Calculations with rev-vdW-DF2 in Quantum ESPRESSO 7.5 gave the lattice parameter c and volume per atom of the 6 crystals of space group R32 shown below. Unlike the other columns, the mean atomic mass requires no calculation, only the formula.

```
crystal  c (Å)  mean atomic mass (u)  volume per atom (Å³)
B3SbN2   31.49                    30                 14.68
B3AsN2   28.32                    23                 13.36
InBN2    20.39                    38                 12.86
B3PN2    26.43                    15                 12.57
B6SbN5   20.06                    21                 10.85
B6AsN5   19.92                    17                 10.26
```

B3SbN2 shows the largest volume per atom of the set, 14.68 Å³, and B6AsN5 the smallest, 10.26 Å³. Crystals with a larger lattice parameter c tend to have a larger volume per atom as well. An exception is B3PN2. With a larger lattice parameter c than InBN2 (26.43 Å and 20.39 Å), it has the smaller volume per atom (12.57 Å³ and 12.86 Å³). Replacing one element by the next member of its group raises the volume per atom at each step: B3PN2 12.57 Å³, B3AsN2 13.36 Å³, B3SbN2 14.68 Å³.